Calculated change in volume per atom and distance to the site's neighbours for point defects in crystals that contain silver

For 12 point defects in crystals that contain silver, the table gives the change in volume per atom and distance to the site's neighbours as calculated with SevenNet-0 in SevenNet.

| crystal | crystal structure | defect | change in volume (%) | mean distance to neighbours (Å) |
|---|---|---|---|---|
| AgI | I-4m2 | Te-doped, +3% biaxial strain in the (001) plane, cell of 32 atoms | 0.0 | 2.726 |
| Al3CoAg2 | P3m1 | Ge-doped, cell of 24 atoms | 0.7 | 2.382 |
| Cu5AgSn2 | Pmm2 | 25% Cd | −0.5 | 2.829 |
| Ag | fcc | 12.5% Fe | −3.0 | 2.917 |
| AlAgO2 | R-3m | Ga-doped, cell of 28 atoms | 1.2 | 2.010 |
| K2AgAs | Cmcm | 25% Sn | 4.1 | 2.717 |
| CaAg | Cmcm | Cu-doped, cell of 24 atoms | −1.1 | 3.069 |
| ScZrAgSe4 | Imma | Al-doped, cell of 28 atoms | −1.2 | 2.609 |
| AlAgS2 | P3m1 | Cd-doped, cell of 36 atoms | 2.0 | 2.662 |
| AgPt | R-3m | 12.5% Li | −1.7 | 2.830 |
| YMgAg | P-62m | Sr-doped, cell of 27 atoms | 1.8 | 3.368 |
| TiAg3 | Cu3Au type | 12.5% Hf | 0.9 | 2.973 |

For the distance to the site's neighbours, the extremes are Sr-doped YMgAg at 3.368 Å and Ga-doped AlAgO2 at 2.010 Å. For these crystals, the distance to the site's neighbours does not follow the change in volume per atom in any clear way. Averaged over the 3 crystals that contain aluminium, the distance to the site's neighbours is 2.351 Å, compared with 2.893 Å for the rest.